### Calculated volume per atom, formation energy and elastic constant C33 for a set of crystals that contain selenium

For 12 crystals that contain selenium, the volume per atom, formation energy and elastic constant C33 given below were computed with VASP 6.6.1 at the PBEsol level.

| crystal | structure | volume per atom (Å³) | formation energy (eV/atom) | C33 (GPa) |
|---|---|---|---|---|
| InCd2AuSe4 | I-42m | 27.693 | -0.402 | 67 |
| MoSnSe4 | I-4 | 29.778 | -0.156 | 29 |
| Ge3Te2Se | I4/mmm | 24.375 | -0.115 | 176 |
| MgSnSe3 | R-3 | 24.317 | -0.655 | 83 |
| Pb4TeSeS2 | P3m1 | 35.664 | -0.328 | 25 |
| Cd5TeSeS3 | R3m | 27.209 | -0.530 | 86 |
| WSe3 | P4/nmm | 33.387 | 0.233 | 11 |
| Mg5ZnSe6 | P4/mmm | 19.919 | -1.114 | 129 |
| Hg6SeS5 | P3m1 | 26.083 | -0.173 | 91 |
| Hg4Se3S | P-4m2 | 28.117 | -0.189 | 63 |
| Zn4CdSe3S2 | I-4m2 | 22.123 | -0.681 | 91 |
| MgZn3Te2Se2 | P3m1 | 26.222 | -0.587 | 100 |

With some exceptions, the crystals with a larger volume per atom show a lower elastic constant C33. A counterexample is given by MgZn3Te2Se2 and MgSnSe3. With a volume per atom of 26.222 Å³, MgZn3Te2Se2 exceeds MgSnSe3 (24.317 Å³) in this respect, but its elastic constant C33, 100 GPa, is higher than the 83 GPa found for MgSnSe3. Among the crystals considered, Ge3Te2Se has the highest elastic constant C33 (176 GPa), while WSe3 has the lowest (11 GPa). A similar volume per atom does not imply a similar elastic constant C33, as the case of Ge3Te2Se (24.375 Å³, 176 GPa) and MgSnSe3 (24.317 Å³, 83 GPa) shows.